**Calculated density and band gap of crystals that contain germanium**

The density and band gap below were calculated for 12 crystals that contain germanium with HSE06, using VASP. Mean atomic masses are fixed by the formulas and need no calculation.

```
crystal,structure,density (g/cm³),mean atomic mass (u),band gap (eV)
Si2GeO6,C2,3.1,25.0,6.8
SiGeO4,F-43m,2.4,27.5,6.4
SiGeN2O,Cc,3.8,28.9,5.6
TiGeO4,I-4m2,4.7,30.7,4.1
Mg2GeSnO6,C2/m,5.6,33.6,4.3
Ca3GeO,Pm-3m,3.3,41.8,0.5
Sr6GeO8,Fm-3m,4.8,48.4,3.2
CaGe2PbO6,Fm-3m,7.5,48.9,1.5
Ge2Bi2O7,Fd-3m,8.6,61.4,3.8
Mg2Ge2SbAs3,C2,4.3,67.5,1.2
MgGeSbAs,P-4,4.4,73.4,1.2
RuGe,CsCl type,10.7,86.8,0.0
```

The highest density belongs to RuGe (10.7 g/cm³), the lowest to SiGeO4 (2.4 g/cm³). By and large, the crystals with the higher mean atomic mass are also those with the higher density. Against this tendency, the mean atomic mass of Mg2Ge2SbAs3 exceeds that of Mg2GeSnO6 (67.5 u against 33.6 u), while its density is lower: 4.3 g/cm³ against 5.6 g/cm³. Density is mean atomic mass over volume per atom. For Mg2Ge2SbAs3 the heavier atoms are outweighed by a larger volume per atom (26.147 Å³ against 9.963 Å³ for Mg2GeSnO6), so Mg2Ge2SbAs3 is the less dense of the two. MgGeSbAs and CaGe2PbO6 are another exception. MgGeSbAs has the higher mean atomic mass (73.4 u against 48.9 u), yet its density is lower than that of CaGe2PbO6 (4.4 g/cm³ against 7.5 g/cm³). More room per atom makes MgGeSbAs the less dense crystal: 27.719 Å³, against 10.858 Å³ for CaGe2PbO6. That more than offsets its heavier atoms. The 3 entries that contain silicon average 3.1 g/cm³ in density, against 6.0 g/cm³ for all other entries.